# Survey of transverse speed of sound and mean nearest-neighbour distance in crystals of two elements

We ran r2SCAN calculations in the unnamed code for 16 crystals of two elements. The table gives the resulting transverse speed of sound and mean nearest-neighbour distance for each of them.

```
crystal    structure  transverse speed of sound (km/s)  mean nearest-neighbour distance (Å)
Ge3N4          I-43d                               4.4                                 1.85
Co2C            Pnnm                               3.8                                 1.88
MnB         I4_1/amd                               5.5                                 1.99
Sc2O3           R-3c                               4.8                                 2.06
CoSi           P2_13                               4.4                                 2.29
CoSi2       fluorite                               3.9                                 2.30
SiGe            P2_1                               3.8                                 2.41
Cr2Ga         I4/mmm                               3.8                                 2.45
GaAs     zinc blende                               3.0                                 2.45
Ga2Ru         P4/mmm                               3.0                                 2.54
HfZn2    cubic Laves                               2.5                                 2.72
Ba3O        P6_3/mcm                               1.2                                 2.75
TaPt4           I4/m                               2.2                                 2.77
In2Au      CdI2 type                               1.0                                 2.83
InAs            Immm                               2.2                                 2.84
LaGa3     Cu3Au type                               2.3                                 3.15
```

On the whole, the mean nearest-neighbour distance and the transverse speed of sound run against each other: where the mean nearest-neighbour distance is larger, the transverse speed of sound tends to be lower. Compare CoSi with Co2C: the mean nearest-neighbour distance is larger for CoSi (2.29 Å against 1.88 Å), while the transverse speed of sound is higher (4.4 km/s against 3.8 km/s). The transverse speed of sound spans from 1.0 km/s for In2Au up to 5.5 km/s for MnB.